Crystals that contain titanium: maximum atomic spin moment, volume per atom and density

Calculated with r2SCAN in VASP, the maximum atomic spin moment, volume per atom and density of 9 crystals that contain titanium are summarized in the following table. Only the mean atomic mass is derived from the formula, not from the calculations.

```json
[
  {"crystal": "TiCr3N4", "structure": "Pm-3m", "mean atomic mass (u)": 32, "max. spin moment of an atom (μB)": 2.78, "volume per atom (Å³)": 9.209, "density (g/cm³)": 5.9},
  {"crystal": "TiCrCN", "structure": "Cm", "mean atomic mass (u)": 31, "max. spin moment of an atom (μB)": 2.45, "volume per atom (Å³)": 9.412, "density (g/cm³)": 5.6},
  {"crystal": "TiMnO3", "structure": "R-3", "mean atomic mass (u)": 30, "max. spin moment of an atom (μB)": 4.43, "volume per atom (Å³)": 10.779, "density (g/cm³)": 4.6},
  {"crystal": "Mg2Ti3GaO8", "structure": "R-3m", "mean atomic mass (u)": 28, "max. spin moment of an atom (μB)": 0.83, "volume per atom (Å³)": 10.850, "density (g/cm³)": 4.3},
  {"crystal": "Hf2TiVO8", "structure": "Imm2", "mean atomic mass (u)": 49, "max. spin moment of an atom (μB)": 0.98, "volume per atom (Å³)": 11.277, "density (g/cm³)": 7.2},
  {"crystal": "Ti3VO8", "structure": "C222", "mean atomic mass (u)": 27, "max. spin moment of an atom (μB)": 0.91, "volume per atom (Å³)": 11.319, "density (g/cm³)": 3.9},
  {"crystal": "TiCo4W", "structure": "R-3m", "mean atomic mass (u)": 78, "max. spin moment of an atom (μB)": 1.66, "volume per atom (Å³)": 12.371, "density (g/cm³)": 10.5},
  {"crystal": "Sr4TiRuO8", "structure": "Cmmm", "mean atomic mass (u)": 45, "max. spin moment of an atom (μB)": 1.43, "volume per atom (Å³)": 13.789, "density (g/cm³)": 5.4},
  {"crystal": "Ti2Cu5AgW2", "structure": "P4mm", "mean atomic mass (u)": 89, "max. spin moment of an atom (μB)": 0.33, "volume per atom (Å³)": 14.148, "density (g/cm³)": 10.4}
]
```

There is a clear tendency for the maximum atomic spin moment to be smaller in crystals whose volume per atom is larger. For TiCo4W and Mg2Ti3GaO8, the trend does not hold: the volume per atom is 12.371 Å³ for TiCo4W and 10.850 Å³ for Mg2Ti3GaO8, whereas the maximum atomic spin moment is 1.66 μB and 0.83 μB, respectively, so the maximum atomic spin moment of TiCo4W is larger. A further exception is Sr4TiRuO8 compared with Ti3VO8: its volume per atom is larger (13.789 Å³ against 11.319 Å³), yet its maximum atomic spin moment is larger (1.43 μB against 0.91 μB).